Crystals of space group Imm2 that contain oxygen, calculated mean nearest-neighbour distance and formation energy

For 9 crystals of space group Imm2 that contain oxygen, mean nearest-neighbour distance and formation energy were calculated with PBEsol using VASP. The results are tabulated below. Mean atomic masses are taken from the formulas, not from the calculations.

\begin{tabular}{lrrr}
\hline
crystal & mean atomic mass (u) & mean nearest-neighbour distance (Å) & formation energy (eV/atom) \\
\hline
In4AgAu3O8 & 80 & 2.0740 & -1.0588 \\
KCrBiO3 & 58 & 2.0500 & -1.2937 \\
Ca6SiGeO2 & 37 & 2.4866 & -1.5953 \\
BaSrPb2O6 & 74 & 2.2531 & -1.8019 \\
Mg2SnH2O5 & 25 & 1.6127 & -1.8407 \\
Mg2GeH2O5 & 20 & 1.5228 & -1.9797 \\
Hf3SiO4 & 78 & 2.1957 & -2.1886 \\
Mg2SiH2O5 & 16 & 1.4704 & -2.3350 \\
ZrAl2PbO6 & 45 & 1.9659 & -2.7137 \\
\hline
\end{tabular}

- The mean nearest-neighbour distance ranges from 1.4704 Å for Mg2SiH2O5 to 2.4866 Å for Ca6SiGeO2.
- Crystals with a larger mean nearest-neighbour distance mostly have a higher mean atomic mass.
- Against this tendency, Ca6SiGeO2 has a larger mean nearest-neighbour distance than In4AgAu3O8 (2.4866 Å against 2.0740 Å) and still a lower mean atomic mass (37 u against 80 u).
- Along Mg2SiH2O5 1.4704 Å, Mg2GeH2O5 1.5228 Å, Mg2SnH2O5 1.6127 Å, where only one element changes down its group, the mean nearest-neighbour distance rises at each step.